For 15 films with (100) faces that contain palladium, the mean nearest-neighbour distance and surface energy shown below come from calculations with PET-OMat-S, run in UPET.

| crystal | crystal structure | film | mean nearest-neighbour distance (Å) | surface energy (J/m²) |
|---|---|---|---|---|
| PdIr4(100) | C2/m | 7.9 Å | 2.63 | 2.4 |
| InNiPdSb(100) | Pmn2_1 | 3.6 Å | 2.52 | 0.7 |
| NiPdGe2(100) | Pmn2_1 | 7.0 Å | 2.39 | 1.1 |
| FePdSi2(100) | P2_1 | 13.9 Å | 2.36 | 1.1 |
| Y2Pd2Pb(100) | P4/mbm | 7.7 Å | 2.90 | 1.0 |
| CoPdGe2(100) | Pmn2_1 | 6.8 Å | 2.37 | 1.3 |
| Co4Pd3(100) | C2/m | 10.4 Å | 2.49 | 1.9 |
| Ti2Pd(100) | I4/mmm | 6.2 Å | 2.67 | 1.9 |
| Ni5Pd(100) | C2/m | 6.2 Å | 2.50 | 2.1 |
| ThPd2Si2(100) | I4/mmm | 10.4 Å | 2.56 | 1.5 |
| NiPdSiGe(100) | Pmn2_1 | 6.8 Å | 2.34 | 1.2 |
| PdGe(100) | Pnma | 11.4 Å | 2.52 | 1.2 |
| AlNiPdBi(100) | Pmn2_1 | 8.3 Å | 2.52 | 1.0 |
| AgPd3(100) | I4/mmm | 7.8 Å | 2.77 | 1.4 |
| NiPdRuSi6(100) | I4mm | 7.8 Å | 2.37 | 1.1 |

PdIr4(100) tops the list for surface energy with 2.4 J/m², while InNiPdSb(100) comes last with 0.7 J/m². As for surface energy and mean nearest-neighbour distance, the table gives no sign that one tracks the other.